For this screening we calculated the band gap on the k-point mesh, maximum atomic spin moment and lattice parameter a of 13 crystals of space group P4_2/mnm that contain fluorine using PBE+U as implemented in VASP, and the results are collected in the table. Zero stands for any gap under 0.1 eV.

<table>
<tr><th>crystal</th><th>gap on the k-point mesh (eV)</th><th>max. spin moment of an atom (μB)</th><th>a (Å)</th></tr>
<tr><td>Li2CrF6</td><td>1.69</td><td>2.02</td><td>4.66</td></tr>
<tr><td>Li2VF6</td><td>2.18</td><td>0.99</td><td>4.67</td></tr>
<tr><td>NiCu2F6</td><td>0.00</td><td>1.83</td><td>4.73</td></tr>
<tr><td>FeCu2F6</td><td>0.00</td><td>4.36</td><td>4.79</td></tr>
<tr><td>CrCu2F6</td><td>0.00</td><td>2.96</td><td>4.79</td></tr>
<tr><td>Zn2FeF6</td><td>2.15</td><td>3.79</td><td>4.79</td></tr>
<tr><td>Mn2CuF6</td><td>0.00</td><td>4.63</td><td>4.84</td></tr>
<tr><td>TlNi2F6</td><td>0.00</td><td>1.84</td><td>5.02</td></tr>
<tr><td>CrAu2F6</td><td>0.00</td><td>2.92</td><td>5.08</td></tr>
<tr><td>Fe2SnF6</td><td>3.60</td><td>3.78</td><td>5.08</td></tr>
<tr><td>Mn2HgF6</td><td>1.50</td><td>4.67</td><td>5.09</td></tr>
<tr><td>MnHg2F6</td><td>0.33</td><td>4.66</td><td>5.21</td></tr>
<tr><td>MnTl2F6</td><td>0.00</td><td>4.47</td><td>5.45</td></tr>
</table>

Crystals with a larger lattice parameter a mostly have a larger maximum atomic spin moment as well, though the trend is not strict. Compare CrAu2F6 with FeCu2F6: the lattice parameter a is larger for CrAu2F6 (5.08 Å against 4.79 Å), while the maximum atomic spin moment is smaller (2.92 μB against 4.36 μB). TlNi2F6 does not follow the tendency either. Its lattice parameter a of 5.02 Å is larger than the 4.79 Å of CrCu2F6, while its maximum atomic spin moment of 1.84 μB is smaller than that of CrCu2F6, which is 2.96 μB. Among these crystals, MnTl2F6 has the largest lattice parameter a, at 5.45 Å, while Li2CrF6 has the smallest lattice parameter a, at 4.66 Å.